Below are 8 films that contain indium. Their ionisation energy, minimum direct gap and electron affinity were computed at the r2SCAN+rVV10 level with the unnamed code. The crystal structures were relaxed beforehand with PBEsol.

```json
[
  {"crystal": "AlIn4As2P3(11-20)", "crystal structure": "R3m", "film": "6.2 Å", "ionisation energy (eV)": 5.425, "minimum direct gap (eV)": 0.923, "electron affinity (eV)": 4.6},
  {"crystal": "GaIn3AsN3(11-20)", "crystal structure": "P3m1", "film": "7.1 Å", "ionisation energy (eV)": 4.721, "minimum direct gap (eV)": 0.330, "electron affinity (eV)": 4.6},
  {"crystal": "In3AsPN(11-20)", "crystal structure": "P3m1", "film": "6.0 Å", "ionisation energy (eV)": 5.217, "minimum direct gap (eV)": 0.926, "electron affinity (eV)": 4.5},
  {"crystal": "AlIn2Cu3O6(100)", "crystal structure": "C2/m", "film": "15.2 Å", "ionisation energy (eV)": 5.017, "minimum direct gap (eV)": 0.949, "electron affinity (eV)": 4.4},
  {"crystal": "AlInCu2O4(10-10)", "crystal structure": "P-3m1", "film": "10.6 Å", "ionisation energy (eV)": 4.924, "minimum direct gap (eV)": 1.097, "electron affinity (eV)": 4.3},
  {"crystal": "AlInAsP(11-20)", "crystal structure": "R3m", "film": "16.3 Å", "ionisation energy (eV)": 5.259, "minimum direct gap (eV)": 1.538, "electron affinity (eV)": 4.1},
  {"crystal": "AlGaInSb2P(110)", "crystal structure": "C222_1", "film": "17.2 Å", "ionisation energy (eV)": 4.687, "minimum direct gap (eV)": 0.953, "electron affinity (eV)": 3.7},
  {"crystal": "La2ScInO6(010)", "crystal structure": "P2_1/c", "film": "11.7 Å", "ionisation energy (eV)": 5.925, "minimum direct gap (eV)": 3.382, "electron affinity (eV)": 2.6}
]
```

Look at the column for the minimum direct gap. Its largest entry, 3.382 eV, is that of La2ScInO6(010). Its smallest entry, 0.330 eV, is that of GaIn3AsN3(11-20). There is a general trend between the electron affinity and the minimum direct gap. It is not strict, but a larger electron affinity mostly means a smaller minimum direct gap. An exception to the trend: AlInCu2O4(10-10) has a larger electron affinity than AlGaInSb2P(110) (4.3 eV against 3.7 eV), but a larger minimum direct gap (1.097 eV against 0.953 eV). Some crystals here contain oxygen, namely 3 of them. Their minimum direct gap averages 1.809 eV. The rest average 0.934 eV.